The table lists the effective electron mass, formation energy, band gap and volume per atom of 11 crystals of space group R3m that contain phosphorus. All values were calculated with PBE+D3(BJ) in VASP.

```
crystal,electron mass (mₑ),formation energy (eV/atom),band gap (eV),volume per atom (Å³)
GePbAsP,0.33,0.128,0.299,28.76
GeSnP2,0.32,0.086,0.315,26.23
GaBP2,0.32,-0.160,0.371,15.60
SnPbSbP,0.36,0.145,0.375,35.88
SiPbAsP,0.32,0.091,0.413,27.26
AlInPCl,0.36,-0.549,0.474,22.77
In2PBr,0.19,-0.229,1.154,32.17
LiPNF,0.58,-1.238,1.156,11.09
In2PCl,0.20,-0.269,1.215,30.74
Al2AsP,0.32,-0.490,1.344,21.46
Ca3AsPO8,0.52,-2.645,4.370,12.12
```

The band gap ranges from 0.299 eV for GePbAsP to 4.370 eV for Ca3AsPO8. In most pairs of crystals, the one with the larger band gap has the lower formation energy. SnPbSbP and GeSnP2 go against this tendency. SnPbSbP has the larger band gap, 0.375 eV against 0.315 eV. Yet its formation energy is higher, 0.145 eV/atom against 0.086 eV/atom.